This exercise uses 10 crystals that contain zirconium. Their basal-plane lattice thermal conductivity at 300 K, static permittivity and electronic permittivity come from calculations with PBEsol in VASP.

| crystal | basal-plane lattice thermal conductivity at 300 K (W/(m K)) | static relative permittivity | electronic relative permittivity |
|---|---|---|---|
| ZrHfSi2O8 (I-4m2) | 16.06 | 12 | 4.1 |
| ZrSiO4 (I4_1/amd) | 19.21 | 13 | 4.2 |
| ZrO2 (I4_1/amd) | 14.04 | 16 | 4.5 |
| Zr2SiGeO8 (I-4) | 11.81 | 17 | 4.8 |
| ZrHf3O8 (I-42m) | 4.09 | 59 | 5.2 |
| ZrHfO4 (I4_1/a) | 4.05 | 55 | 5.4 |
| Zr3HfO8 (I-42m) | 4.23 | 52 | 5.5 |
| Zr2N2O (I4/mmm) | 27.54 | 15 | 5.9 |
| Li2ZrN2 (P-3m1) | 17.16 | 34 | 7.7 |
| Zr3Ge3N8 (R-3m) | 4.92 | 33 | 9.4 |

Of all the crystals, Zr2N2O has the highest basal-plane lattice thermal conductivity at 300 K. It is 27.54 W/(m K). At the other end stands ZrHfO4, with 4.05 W/(m K). Sort the crystals by static permittivity. The basal-plane lattice thermal conductivity at 300 K then mostly falls. So a higher static permittivity tends to mean a lower basal-plane lattice thermal conductivity at 300 K. Not every pair follows the trend. Take Zr2N2O and ZrHfSi2O8, with a static permittivity of 15 and 12. The basal-plane lattice thermal conductivity at 300 K values are 27.54 W/(m K) and 16.06 W/(m K). So the basal-plane lattice thermal conductivity at 300 K of Zr2N2O is higher, against the trend.